### Results for films that contain germanium: surface energy and mean nearest-neighbour distance

Calculations with MACE-MPA-0 in MACE 0.3.16 were carried out for 9 films that contain germanium. The table gives the resulting surface energy and mean nearest-neighbour distance.

| crystal | crystal structure | film | surface energy (J/m²) | mean nearest-neighbour distance (Å) |
|---|---|---|---|---|
| Tl2CdGeTe4(100) | I-42m | 4.2 Å | 0.104 | 2.938 |
| BaScSiGe(010) | Amm2 | 6.4 Å | 0.923 | 2.720 |
| HfGeSe(100) | P4/nmm | 7.4 Å | 1.141 | 2.672 |
| MoSiGe(110) | C2/m | 6.0 Å | 1.882 | 2.565 |
| CrMoSiGe(001) | P2_1 | 14.5 Å | 2.489 | 2.451 |
| FeGe(10-10) | P6/mmm | 10.0 Å | 1.599 | 2.446 |
| NiPdGe2(010) | P2_1/m | 5.2 Å | 1.145 | 2.387 |
| Si2Ge2SnC(100) | Imm2 | 7.2 Å | 0.786 | 2.179 |
| TiGeO4(100) | I-4m2 | 7.4 Å | 0.695 | 1.846 |

The highest surface energy in the table belongs to CrMoSiGe(001) (2.489 J/m²), the lowest to Tl2CdGeTe4(100) (0.104 J/m²). For the crystals listed, the mean nearest-neighbour distance gives no reliable indication of the surface energy.